### Density of states near the Fermi level and substitution energy of point defects in crystals that contain tungsten

Here are 13 point defects in crystals that contain tungsten with their density of states near the Fermi level and substitution energy. Every value comes from a PBE+D3(BJ) calculation in VASP 6.6.1.

\begin{tabular}{lrrrr}
\hline
crystal & crystal structure & defect & DOS within 0.4 eV of the Fermi level (states/eV per atom) & substitution energy (eV) \\
\hline
WSnSe4 & P-6m2 & V-doped, cell of 24 atoms & 0.32 & -2.0 \\
WMoTe4 & P2\_1/m & Cl-doped, cell of 24 atoms & 0.35 & -0.1 \\
WTe2 & Pmn2\_1 & Cl-doped, cell of 24 atoms & 0.30 & -0.2 \\
NbWMo2S8 & Pmm2 & P-doped, cell of 24 atoms & 0.29 & 2.0 \\
W2Te3Se & Pm & As-doped, cell of 24 atoms & 0.32 & 0.6 \\
W3MoTe8 & Pm & As-doped, cell of 24 atoms & 0.31 & 0.4 \\
Ta2W2TeSe7 & P3m1 & S-doped, cell of 36 atoms & 0.37 & -0.5 \\
VWSeS3 & P3m1 & As-doped, cell of 24 atoms & 0.48 & 1.6 \\
WMo3Te7S & Pm & As-doped, cell of 48 atoms & 0.34 & 1.3 \\
NbWSe4 & P-3m1 & P-doped, cell of 36 atoms & 0.40 & 1.4 \\
TaWSe4 & P-6m2 & In-doped, cell of 24 atoms & 0.62 & 3.7 \\
WMoS2O2 & P-6m2 & N-doped, cell of 24 atoms & 0.20 & 1.5 \\
NbWTe2Se2 & P3m1 & I-doped, cell of 24 atoms & 0.33 & -0.8 \\
\hline
\end{tabular}

Looking at substitution energy, the range runs from -2.0 eV for V-doped WSnSe4 up to 3.7 eV for In-doped TaWSe4. Plot substitution energy against density of states near the Fermi level for this set and you get a scatter without an obvious trend. These are neutral defects. The energies assume that atoms are exchanged with the pure elements.